## Results for crystals of space group Immm: mean nearest-neighbour distance and density

For 9 crystals of space group Immm, the mean nearest-neighbour distance and density were calculated with r2SCAN+D3(BJ)-ATM, using the unnamed code. The results are given in the table below. Unlike the other columns, the mean atomic mass comes from the formula alone, not from the calculations.

```json
[
  {"crystal": "Au2Pt", "mean nearest-neighbour distance (Å)": 2.840, "density (g/cm³)": 19.672, "mean atomic mass (u)": 196.3},
  {"crystal": "PtRu2", "mean nearest-neighbour distance (Å)": 2.637, "density (g/cm³)": 15.683, "mean atomic mass (u)": 132.4},
  {"crystal": "La5As4P", "mean nearest-neighbour distance (Å)": 3.064, "density (g/cm³)": 5.851, "mean atomic mass (u)": 102.5},
  {"crystal": "Ir3WO8", "mean nearest-neighbour distance (Å)": 1.959, "density (g/cm³)": 11.367, "mean atomic mass (u)": 74.0},
  {"crystal": "Hf3WO8", "mean nearest-neighbour distance (Å)": 2.038, "density (g/cm³)": 9.600, "mean atomic mass (u)": 70.6},
  {"crystal": "Zr4NbO10", "mean nearest-neighbour distance (Å)": 2.180, "density (g/cm³)": 6.340, "mean atomic mass (u)": 41.2},
  {"crystal": "Ti3WO8", "mean nearest-neighbour distance (Å)": 1.958, "density (g/cm³)": 5.930, "mean atomic mass (u)": 38.0},
  {"crystal": "HfTi3O8", "mean nearest-neighbour distance (Å)": 1.959, "density (g/cm³)": 5.723, "mean atomic mass (u)": 37.5},
  {"crystal": "WSi3O8", "mean nearest-neighbour distance (Å)": 1.795, "density (g/cm³)": 6.332, "mean atomic mass (u)": 33.0}
]
```

Of the crystals in the table, La5As4P has the largest mean nearest-neighbour distance, at 3.064 Å, and WSi3O8 has the smallest, at 1.795 Å. In most cases, a higher mean atomic mass goes together with a larger mean nearest-neighbour distance. One exception: Ir3WO8 has a higher mean atomic mass than Zr4NbO10 (74.0 u against 41.2 u), while the mean nearest-neighbour distance of Ir3WO8 is smaller (1.959 Å against 2.180 Å).